**Table of maximum gap near the Fermi level and defect formation energy for tellurium vacancies**

In the table, 9 tellurium vacancies are given with their maximum gap near the Fermi level and defect formation energy, which were obtained from r2SCAN calculations in GPAW.

```
crystal      crystal structure                                                      defect  max. gap near the Fermi level (eV)  defect formation energy (eV)
Mg2ZnCd2Te5                 Cm  Te vacancy (next to 1 Cd, 2 Mg and 1 Zn), cell of 29 atoms                                 2.0                         3.334
TeO2                  P4_12_12                                Te vacancy, cell of 23 atoms                                 1.9                         5.465
ZnCd4Te5                   R3m                  Te vacancy (site 1 of 5), cell of 29 atoms                                 1.2                         2.962
MgPbTeSe                   R3m                                Te vacancy, cell of 27 atoms                                 0.8                         1.926
MgCd2Hg3Te6               P3m1        Te vacancy (next to 3 Hg and 1 Mg), cell of 35 atoms                                 0.7                         1.534
Ge2PbTe2Se                P3m1                  Te vacancy (6-fold site), cell of 23 atoms                                 0.7                         2.152
Ge2SnTe2Se                  Cm                  Te vacancy (site 2 of 2), cell of 23 atoms                                 0.3                         1.962
SnTe                 rock salt                                Te vacancy, cell of 31 atoms                                 0.3                         1.379
Ge4Te3Se                    Pm                  Te vacancy (site 2 of 2), cell of 31 atoms                                 0.3                         2.086
```

- When the crystals are compared by maximum gap near the Fermi level, those with the larger values are mostly found to have a higher defect formation energy too.
- The Te vacancy in MgCd2Hg3Te6 and the Te vacancy in Ge4Te3Se go against this. Although the maximum gap near the Fermi level of the Te vacancy in MgCd2Hg3Te6 (0.7 eV) is larger than that of the Te vacancy in Ge4Te3Se (0.3 eV), a lower defect formation energy is obtained for the Te vacancy in MgCd2Hg3Te6: 1.534 eV against 2.086 eV.
- Among the listed crystals, 3 contain germanium. Their mean maximum gap near the Fermi level is 0.4 eV, against 1.1 eV for the others.

All defects are taken as neutral. Their energies are given for atoms exchanged with the pure elements.